## Computed lattice parameter a and band gap for crystals of space group R-3 that contain oxygen

I computed the lattice parameter a and band gap of 6 crystals of space group R-3 that contain oxygen at the TM level with VASP, and the table below summarizes the values.

| crystal | a (Å) | band gap (eV) |
|---|---|---|
| CaTiO3 | 5.32 | 3.73 |
| La2MgTiO6 | 5.59 | 3.33 |
| CaPbO3 | 5.75 | 1.54 |
| KTaO3 | 5.46 | 4.70 |
| CaGeO3 | 5.18 | 3.93 |
| CaSnO3 | 5.54 | 3.08 |

CaPbO3 has the largest lattice parameter a in the table, at 5.75 Å, while the smallest lattice parameter a, 5.18 Å, belongs to CaGeO3. The band gap and the lattice parameter a mostly move in opposite directions in this table: a larger band gap usually goes with a smaller lattice parameter a. This does not hold for La2MgTiO6 and CaSnO3. Although the band gap of La2MgTiO6 is larger (3.33 eV compared with 3.08 eV), its lattice parameter a of 5.59 Å is larger than the 5.54 Å of CaSnO3. The lattice parameter a rises steadily as one element is replaced by the next heavier member of its group (CaGeO3 5.18 Å, CaSnO3 5.54 Å, CaPbO3 5.75 Å).